Minimum direct gaps of crystals that contain fluorine

Calculations with LDA in GPAW provide the minimum direct gaps of the 10 crystals that contain fluorine shown in the table below. Relaxation of the crystal structures was carried out in advance with PBEsol. It should be kept in mind that the mean atomic mass is determined by the formula, not by the calculations.

```
crystal    structure  minimum direct gap (eV)  mean atomic mass (u)
K2CaF4        I4/mmm                     5.75                 27.75
Ba2YTaF12       C222                     4.45                 48.28
K2ZnF4        I4/mmm                     5.51                 31.37
CaLiAlF6        P312                     7.68                 20.89
AgBiF4        Pmn2_1                     2.03                 65.47
ZnF2          P3_121                     3.58                 34.46
K2GeF6         P-3m1                     5.89                 29.42
AgSbF4        Pmn2_1                     2.26                 50.94
BaSrI2F2      P2_1/m                     3.78                 86.12
BaCuSeF       P4/nmm                     1.33                 74.71
```

CaLiAlF6 stands at the upper end of the range, with a minimum direct gap of 7.68 eV, and BaCuSeF at the lower end, with 1.33 eV. A larger minimum direct gap is, for the most part, accompanied by a lower mean atomic mass. BaSrI2F2 departs from this tendency. Its minimum direct gap is larger than that of AgBiF4 (3.78 eV against 2.03 eV), yet its mean atomic mass is higher (86.12 u against 65.47 u).

These calculations leave open whether each crystal can be prepared. Some of the structures considered are known only on paper.